Here we compare 14 crystals that contain nitrogen. We calculate their maximum zone-centre phonon frequency without LO shift, volume per atom and minimum optical phonon frequency with SevenNet-0, using SevenNet 0.13.0.

| crystal | structure | max. phonon at Γ, no LO shift (cm⁻¹) | volume per atom (Å³) | min. optical phonon at Γ (cm⁻¹) |
|---|---|---|---|---|
| Si2GeN4 | Imma | 895.91 | 9.0 | 169.11 |
| MgGeN2 | R-3m | 656.63 | 9.9 | 160.03 |
| Al3Ga2BN6 | Cm | 864.81 | 10.1 | -254.14 |
| HfTi2Nb3N6 | C2/m | 563.62 | 10.7 | 31.20 |
| ZrTiMoN3 | I4mm | 532.31 | 10.7 | 54.34 |
| Ta2Nb2RuMoN6 | P-6 | 574.09 | 11.4 | -73.41 |
| YSc2Ga2N5 | Immm | 666.74 | 11.7 | -201.30 |
| Zr5Hf2N7 | R-3m | 497.80 | 12.1 | 59.02 |
| Zr2SN | R-3m | 370.92 | 15.3 | 106.50 |
| AgSnN | P6_3mc | 507.10 | 17.0 | -41.77 |
| Mg6Cd2CN | P4/mmm | 530.64 | 17.5 | 64.65 |
| YZr3HfAlN2 | P3m1 | 435.92 | 18.2 | 40.95 |
| GaIn2As2N | Imm2 | 381.66 | 22.5 | 42.62 |
| AlGa5Sb5N | Cm | 368.86 | 27.2 | -124.74 |

Of all entries, AlGa5Sb5N shows the largest volume per atom (27.2 Å³), while Si2GeN4 shows the smallest volume per atom (9.0 Å³). The maximum zone-centre phonon frequency without LO shift and the volume per atom mostly move in opposite directions in this table. YSc2Ga2N5 and HfTi2Nb3N6 break the tendency. The maximum zone-centre phonon frequency without LO shift is higher for YSc2Ga2N5 (666.74 cm⁻¹, against 563.62 cm⁻¹), while the volume per atom is larger for YSc2Ga2N5 (11.7 Å³, against 10.7 Å³). On average, the volume per atom is 18.5 Å³ for the 3 crystals that contain aluminium and 13.4 Å³ for the others. The maximum zone-centre phonon frequency without LO shift hardly separates Zr2SN (370.92 cm⁻¹) from AlGa5Sb5N (368.86 cm⁻¹), but the volume per atom does, with 15.3 Å³ against 27.2 Å³.

We write imaginary phonon frequencies here with a minus sign. Any such entry indicates that this form of the structure is unstable.